The table below lists the volume per atom and lattice parameter c of 13 crystals with the wurtzite structure, calculated with PW91 in VASP. No calculation lies behind the mean atomic mass, which is determined by the composition given in the formula.

| crystal | volume per atom (Å³) | c (Å) | mean atomic mass (u) |
|---|---|---|---|
| InSb | 36.5 | 7.695 | 118 |
| InAs | 29.6 | 7.172 | 95 |
| ZnTe | 29.5 | 7.173 | 96 |
| InP | 26.4 | 6.901 | 73 |
| ZnSe | 23.6 | 6.651 | 72 |
| AlAs | 23.5 | 6.646 | 51 |
| ZnS | 20.2 | 6.306 | 49 |
| CuCl | 19.9 | 6.317 | 49 |
| WP | 16.5 | 8.180 | 107 |
| InN | 16.1 | 5.790 | 64 |
| NbN | 13.5 | 6.057 | 53 |
| TaN | 13.2 | 6.114 | 97 |
| ZnO | 12.3 | 5.298 | 41 |

The lattice parameter c ranges from 5.298 Å for ZnO to 8.180 Å for WP. As a rule, though with exceptions, a crystal whose lattice parameter c is larger also has a larger volume per atom. Compare WP with InP. The former has the larger lattice parameter c, 8.180 Å against 6.901 Å, but its volume per atom is smaller, 16.5 Å³ against 26.4 Å³. Separating out the 3 crystals that contain nitrogen gives a mean lattice parameter c of 5.987 Å for that group and 6.834 Å for the remainder.